The values in the table are the bulk modulus, Debye temperature, volume per atom and Young's modulus of 13 crystals of space group P4/mmm, each calculated with PBEsol in VASP.

| crystal | bulk modulus (GPa) | elastic Debye temperature (K) | volume per atom (Å³) | Young's modulus (GPa) |
|---|---|---|---|---|
| Ta3NbC4 | 339.79 | 606 | 11.0 | 533.34 |
| HfNbCN | 302.20 | 625 | 11.2 | 477.39 |
| FeRu | 327.24 | 593 | 11.7 | 464.51 |
| NbCo2Ir | 288.58 | 495 | 12.7 | 405.83 |
| NbAlC2 | 258.96 | 797 | 10.4 | 397.02 |
| AlRu2Si | 256.29 | 572 | 12.6 | 348.13 |
| PdIr | 294.57 | 379 | 14.2 | 347.04 |
| TaAlCo2 | 217.55 | 434 | 12.5 | 258.59 |
| FePd | 196.63 | 417 | 13.1 | 236.03 |
| La2PTe | 71.20 | 267 | 29.7 | 96.91 |
| MgPbS2 | 64.95 | 306 | 22.2 | 94.17 |
| La2TeS | 72.02 | 245 | 28.9 | 83.52 |
| CsSnI2Cl | 20.39 | 140 | 42.2 | 23.81 |

Broadly, the crystals with the higher Debye temperatures were those with the smaller volumes per atom. A counterexample came from HfNbCN and Ta3NbC4: with 625 K the Debye temperature of HfNbCN was higher than the 606 K of Ta3NbC4, but its volume per atom of 11.2 Å³ was larger than 11.0 Å³. The 4 crystals that contain niobium had a mean volume per atom of 11.3 Å³, the rest one of 20.8 Å³.